The following table gives Fermi velocity, formation energy and density of states near the Fermi level for 6 crystals that contain titanium. The values were obtained with PBE, as implemented in Quantum ESPRESSO.

| crystal | mean Fermi velocity (×10⁵ m/s) | formation energy (eV/atom) | DOS within 0.2 eV of the Fermi level (states/eV per atom) |
|---|---|---|---|
| TiWC2 (P-6m2) | 6.021 | -0.39 | 0.4 |
| TiW (R-3m) | 3.717 | 0.26 | 1.5 |
| TiMoGe2 (P-6m2) | 3.633 | -0.24 | 0.6 |
| TiV (R-3m) | 3.350 | 0.20 | 1.7 |
| TiNi2Au (Heusler) | 3.104 | -0.31 | 1.0 |
| ZrTiCS (R3m) | 2.986 | -1.25 | 0.4 |

As a tendency, the formation energy is higher for the crystals with a higher density of states near the Fermi level. The tendency fails for TiV and TiW. Although TiV has the higher density of states near the Fermi level, 1.7 states/eV per atom against 1.5 states/eV per atom, its formation energy of 0.20 eV/atom is lower than the 0.26 eV/atom of TiW. TiW shows the highest formation energy in the table, 0.26 eV/atom, while ZrTiCS shows the lowest, -1.25 eV/atom.